Calculated band gap and electron affinity for films with (11-20) faces

What follows is a table of 7 films with (11-20) faces with their band gap and electron affinity. None of the values is measured. All were calculated at the r2SCAN level using VASP. Before these calculations, the structures had been relaxed with a different method, PBEsol.

```json
[
  {"crystal": "Ga2AsN(11-20)", "crystal structure": "P3m1", "film": "5.4 Å", "band gap (eV)": 0.8, "electron affinity (eV)": 4.423},
  {"crystal": "Ga2SbAs(11-20)", "crystal structure": "R3m", "film": "8.3 Å", "band gap (eV)": 1.0, "electron affinity (eV)": 3.928},
  {"crystal": "B3PN2(11-20)", "crystal structure": "P3m1", "film": "5.5 Å", "band gap (eV)": 1.4, "electron affinity (eV)": 4.043},
  {"crystal": "AlSb(11-20)", "crystal structure": "wurtzite", "film": "10.9 Å", "band gap (eV)": 1.4, "electron affinity (eV)": 3.848},
  {"crystal": "Al2AsP(11-20)", "crystal structure": "R3m", "film": "11.8 Å", "band gap (eV)": 1.4, "electron affinity (eV)": 4.388},
  {"crystal": "Al2PN(11-20)", "crystal structure": "P3m1", "film": "5.2 Å", "band gap (eV)": 1.9, "electron affinity (eV)": 3.708},
  {"crystal": "Ga2PN(11-20)", "crystal structure": "P3m1", "film": "3.5 Å", "band gap (eV)": 2.6, "electron affinity (eV)": 3.106}
]
```

On the whole, crystals with a larger electron affinity have a smaller band gap, though there are exceptions. One exception is Al2AsP(11-20) compared with Ga2SbAs(11-20). Although the electron affinity of Al2AsP(11-20) is larger, at 4.388 eV against 3.928 eV, its band gap of 1.4 eV is larger than the 1.0 eV of Ga2SbAs(11-20). Averaged over the 4 crystals that contain phosphorus, the band gap comes to 1.8 eV. For the remaining crystals the mean is 1.1 eV.